Crystals of three elements: product of resistivity and mean free path, Drude plasma energy and electron mean free path at 300 K

For 8 crystals of three elements, we calculated the product of resistivity and mean free path, Drude plasma energy and electron mean free path at 300 K with PBEsol in the unnamed code, and the results are listed in the table.

```
crystal          structure  resistivity × mean free path (×10⁻¹⁶ Ω m²)  Drude plasma energy (eV)  electron mean free path at 300 K (nm)
Hf3CN2                Immm                                        9.26                      7.23                                      9
MgScAu2            Heusler                                        9.27                      6.53                                      8
ZrTiN               Pmn2_1                                       14.01                      3.70                                      5
BaNbO3    cubic perovskite                                       15.09                      4.77                                     18
TiNbAl4               Amm2                                       15.51                      4.09                                     10
ZrNi4Sn              F-43m                                       15.70                      2.40                                      3
Zr2AlSi2              Immm                                       15.84                      4.18                                      8
ZrZnNi4              F-43m                                       17.50                      2.76                                      5
```

A higher Drude plasma energy usually goes with a smaller product of resistivity and mean free path in this table. This is a tendency, and it has exceptions. A counterexample is Zr2AlSi2, which has a higher Drude plasma energy than ZrTiN (4.18 eV against 3.70 eV) and still a product of resistivity and mean free path that is larger (15.84 ×10⁻¹⁶ Ω m² against 14.01 ×10⁻¹⁶ Ω m²). If we sort the table by Drude plasma energy, Hf3CN2 comes out on top with 7.23 eV and ZrNi4Sn at the bottom with 2.40 eV.